Band gap, lattice parameter a and density of crystals of space group I-4

The table below lists the band gap, lattice parameter a and density of 8 crystals of space group I-4. All values were calculated with AM05 in VASP. With AM05, calculated band gaps are usually somewhat smaller than measured ones.

```
crystal    band gap (eV)  a (Å)  density (g/cm³)
GaInHgTe4           0.47   6.10             6.36
ZnAgAsO4            0.88   4.99             4.97
Ga2CdTe4            1.14   6.17             5.61
Ga2CdSe4            1.44   5.78             5.20
Al2GaInN4           2.12   4.56             5.19
BAsO4               4.50   4.56             3.50
BNO4                6.46   4.03             3.02
BPO4                7.45   4.43             2.68
```

Comparing any two crystals in the table, the one with the higher density will usually have the larger lattice parameter a too. This is a general pattern rather than a rule without exceptions. One exception is given by GaInHgTe4 and Ga2CdTe4, with values of density of 6.36 g/cm³ and 5.61 g/cm³ and values of lattice parameter a of 6.10 Å and 6.17 Å. Here the crystal with the higher density, GaInHgTe4, has the smaller lattice parameter a. The crystal with the largest lattice parameter a is Ga2CdTe4 (6.17 Å), and the one with the smallest lattice parameter a is BNO4 (4.03 Å).